For 7 films that contain zinc, we calculated electron affinity, minimum direct gap and ionisation energy with PBEsol as implemented in GPAW, and the results are collected below. The geometries come from an earlier relaxation with PBE.

```
crystal,crystal structure,film,electron affinity (eV),minimum direct gap (eV),ionisation energy (eV)
MgZnF4(100),Cmmm,13.4 Å,4.8,4.373,9.02
ZnSO4(100),I-4,10.0 Å,3.8,4.298,8.07
ZnCdSe2(11-20),P3m1,4.2 Å,3.7,2.335,6.04
ZnSe(11-20),wurtzite,8.1 Å,3.9,2.017,5.91
ZnCdHgSe3(11-20),P3m1,6.4 Å,4.4,1.252,5.61
HgZnTe2(11-20),P3m1,9.0 Å,4.1,1.210,5.30
Zn4TeS3(10-10),–,"13 Å, Te at the surface",3.8,0.730,4.49
```

Looking at the minimum direct gap, MgZnF4(100) sits at the top with 4.373 eV, while Zn4TeS3(10-10) is at the bottom with 0.730 eV. Sorted by minimum direct gap, the crystals stand in exactly the same order as sorted by ionisation energy, without a single exception.